Here are 8 films with (110) faces. For each one we give the density of states near the Fermi level and work function, calculated with LDA in VASP. We did not relax the structures with the same method. That step was done with PBEsol.

```
crystal        crystal structure                     film  DOS within 0.2 eV of the Fermi level (states/eV per atom)  work function (eV)
NaInPtPb(110)              F-43m                    4.9 Å                                                      0.415               3.329
ZrNbCN(110)               P4/mmm                    9.0 Å                                                      0.411               3.354
YBi(110)               rock salt                   13.2 Å                                                      0.275               4.102
TiNbGe4(110)                F222                    8.6 Å                                                      0.688               4.340
Nb4SbO5(110)                   –  10 Å, Sb at the surface                                                      0.542               4.357
VCo2Sn(110)              Heusler                    8.4 Å                                                      1.081               4.758
TiNbRu2(110)             Heusler                    6.6 Å                                                      0.713               4.796
AlIr(110)              CsCl type                   19.0 Å                                                      0.240               5.247
```

- Of all crystals here, AlIr(110) has the largest work function: 5.247 eV. NaInPtPb(110) has the smallest work function: 3.329 eV.
- In this table, the work function and the density of states near the Fermi level show no clear relation.
- Compare VCo2Sn(110) with TiNbRu2(110). The work function is almost equal (4.758 eV and 4.796 eV). The density of states near the Fermi level is not: 1.081 states/eV per atom for VCo2Sn(110), 0.713 states/eV per atom for TiNbRu2(110).